VASP 6.6.1 calculations at the mBJ level were carried out for 7 crystals of four elements, and the resulting band gaps are tabulated below. The calculations were performed on structures previously relaxed at the rev-vdW-DF2 level. Unlike the other values, the mean atomic mass follows from the chemical formula.

```
crystal           band gap (eV)  mean atomic mass (u)
Sr2TaBiO6 (Pmm2)           2.59                 66.12
TaSn2BiO6 (Pmm2)           2.52                 72.33
TaPb2BiO6 (Pmm2)           2.48                 90.03
ZrHfPtSe6 (R3)             0.99                104.29
ZrPtSnSe6 (R3)             0.86                 97.65
WMoTe3S (P3m1)             0.60                115.77
HfPbCO (P3m1)              0.18                103.42
```

Among the crystals listed, Sr2TaBiO6 has the largest band gap, at 2.59 eV, and HfPbCO the smallest, at 0.18 eV. Where the mean atomic mass is higher, the band gap is, as a rule, smaller. This tendency is not followed by ZrHfPtSe6 and ZrPtSnSe6. Although ZrHfPtSe6 has the higher mean atomic mass (104.29 u against 97.65 u), its band gap is larger (0.99 eV against 0.86 eV). Averaged over the 3 crystals that contain tantalum, the band gap is 2.53 eV. For the other crystals the average is 0.66 eV.